Collected here are 18 crystals of two elements together with their density of states near the Fermi level and Fermi velocity, as calculated in the unnamed code with HSE06. Before these calculations, the structures were relaxed with r2SCAN, which is not the method used for the values themselves. Only the mean atomic mass is not a calculated result. It is obtained from the formula.

| crystal | structure | DOS within 0.2 eV of the Fermi level (states/eV per atom) | mean atomic mass (u) | mean Fermi velocity (×10⁵ m/s) |
|---|---|---|---|---|
| AgAu3 | I4/mmm | 0.24 | 174.7 | 14.661 |
| PdPt2 | I4/mmm | 1.23 | 165.5 | 4.514 |
| YAu2 | I4/mmm | 0.30 | 160.9 | 7.413 |
| VIr3 | Cu3Au type | 0.32 | 156.9 | 6.983 |
| PtRu | WC type | 1.07 | 148.1 | 4.285 |
| RhIr | R-3m | 0.82 | 147.6 | 7.899 |
| IrRu | P4/nmm | 0.71 | 146.6 | 7.807 |
| RhW | P4/mmm | 0.36 | 143.4 | 9.459 |
| In2Ir | P4/mmm | 0.23 | 140.6 | 9.953 |
| Pd3Pt | P-6m2 | 1.47 | 128.6 | 3.391 |
| Ag3Sn | I4/mmm | 0.24 | 110.6 | 10.178 |
| PdRh2 | Immm | 1.20 | 104.1 | 3.769 |
| NbRh | P4/mmm | 0.67 | 97.9 | 7.284 |
| Nb3Pd | Cmmm | 0.66 | 96.3 | 5.166 |
| YGe | Cmcm | 0.39 | 80.8 | 5.771 |
| VRu | CsCl type | 1.22 | 76.0 | 3.908 |
| Cu3Rh | Cmmm | 0.51 | 73.4 | 5.148 |
| VS | WC type | 0.59 | 41.5 | 4.384 |

- The density of states near the Fermi level and the Fermi velocity largely run against each other: a higher density of states near the Fermi level usually comes with a lower Fermi velocity.
- One exception is RhIr, which has a higher density of states near the Fermi level than YGe (0.82 states/eV per atom against 0.39 states/eV per atom) but a higher Fermi velocity (7.899 ×10⁵ m/s against 5.771 ×10⁵ m/s).
- The comparison of IrRu and Cu3Rh gives one more exception, because IrRu has the higher density of states near the Fermi level (0.71 states/eV per atom against 0.51 states/eV per atom) and still a Fermi velocity that is higher, namely 7.807 ×10⁵ m/s for IrRu compared with 5.148 ×10⁵ m/s for Cu3Rh.